For 7 crystals that contain mercury, the volume per atom and minimum direct gap below were calculated with HSE06+D3(BJ) in the unnamed plane-wave code.

| crystal | structure | volume per atom (Å³) | minimum direct gap (eV) |
|---|---|---|---|
| HgH4C3NF2 | P-1 | 10.0 | 4.0 |
| HgH6C2 | P2_1/c | 10.9 | 5.4 |
| HgH4C3Br2N | P-1 | 15.2 | 3.9 |
| CdHg3O4 | Pm | 15.2 | 2.2 |
| HgH4C3NCl2 | P-1 | 13.9 | 4.2 |
| HgH4C3I2N | P-1 | 17.2 | 3.4 |
| HgSe | P3_221 | 24.9 | 1.3 |

Where the volume per atom is larger, the minimum direct gap is mostly smaller. Compare HgH6C2 and HgH4C3NF2: the volume per atom is 10.9 Å³ against 10.0 Å³, the minimum direct gap 5.4 eV against 4.0 eV, so HgH6C2 combines a larger volume per atom with a minimum direct gap that is larger. The minimum direct gap is largest for HgH6C2 (5.4 eV) and smallest for HgSe (1.3 eV).